**Worked example: distance to the site's neighbours, gap between filled and empty levels and change in volume per atom of sulfur-doped crystals that contain tellurium**

Here the distance to the site's neighbours, gap between filled and empty levels and change in volume per atom of 8 sulfur-doped crystals that contain tellurium are shown. Each value was calculated in the unnamed code, with PBEsol as the method.

```
crystal	crystal structure	defect	mean distance to neighbours (Å)	gap between filled and empty levels (eV)	change in volume (%)
In3AgP2Te2	P-4m2	S-doped, cell of 32 atoms	2.6511	0.000	0.856
SbAs5Te7Se2	P3m1	S-doped, cell of 45 atoms	2.5612	0.020	-0.424
PbTe	rock salt	S-doped, cell of 32 atoms	3.0942	0.528	-0.986
MgTe	R3m	S-doped, cell of 24 atoms	2.5102	2.163	-3.250
Mg2AlAgTe4	I-42m	S-doped, cell of 40 atoms	2.4615	1.636	-1.923
ZrInAgTe3	P-1	S-doped, cell of 36 atoms	2.5228	0.000	-0.878
ZnCu2SiTe4	I-42m	S-doped, cell of 32 atoms	2.3007	0.197	-2.300
BaTe	rock salt	S-doped, cell of 32 atoms	3.3119	1.465	-1.521
```

A larger change in volume per atom mostly goes with a smaller gap between filled and empty levels in this table, but not in every case. An exception to this tendency is formed by S-doped BaTe and S-doped ZnCu2SiTe4. The change in volume per atom of S-doped BaTe is larger (−1.521 % against −2.300 %), yet its gap between filled and empty levels (1.465 eV) is larger than that of S-doped ZnCu2SiTe4 (0.197 eV).